Listed are 11 crystals that contain aluminium with their formation energy, density, volume per atom and band gap, as calculated with rev-vdW-DF2 in CP2K.

| crystal | structure | formation energy (eV/atom) | density (g/cm³) | volume per atom (Å³) | band gap (eV) |
|---|---|---|---|---|---|
| Al3InSb3N | R3m | −0.14 | 4.723 | 25.3 | 0.0 |
| Nb3Al2GaN8 | Pm | −0.93 | 4.419 | 13.8 | 1.6 |
| Al4GaInAs6 | C222 | −0.43 | 4.191 | 24.5 | 1.0 |
| Al2B2AsN3 | P-6m2 | 1.20 | 2.538 | 15.7 | 0.0 |
| Al3BN4 | P-43m | −1.34 | 3.282 | 9.3 | 3.4 |
| AlCu2Ag | P-6m2 | 0.17 | 6.574 | 16.5 | 0.0 |
| Al2GaAsN2 | I-4m2 | −0.61 | 4.308 | 14.6 | 0.0 |
| AlGeTe3 | P-31m | −0.26 | 5.218 | 30.7 | 0.8 |
| YAl2Ga3N6 | Cm | −1.03 | 4.895 | 12.3 | 1.9 |
| GaAlN2 | R-3m | −0.77 | 5.685 | 9.1 | 2.0 |
| LaYAl4Rh6 | P6/mmm | −0.87 | 7.617 | 17.3 | 0.0 |

Where the band gap is larger, the formation energy is mostly lower. Against this tendency, Al4GaInAs6 has a larger band gap than LaYAl4Rh6 (1.0 eV against 0.0 eV) and still a higher formation energy (−0.43 eV/atom against −0.87 eV/atom). Whether every crystal listed here can be made is not settled by these calculations. Some are known only on paper.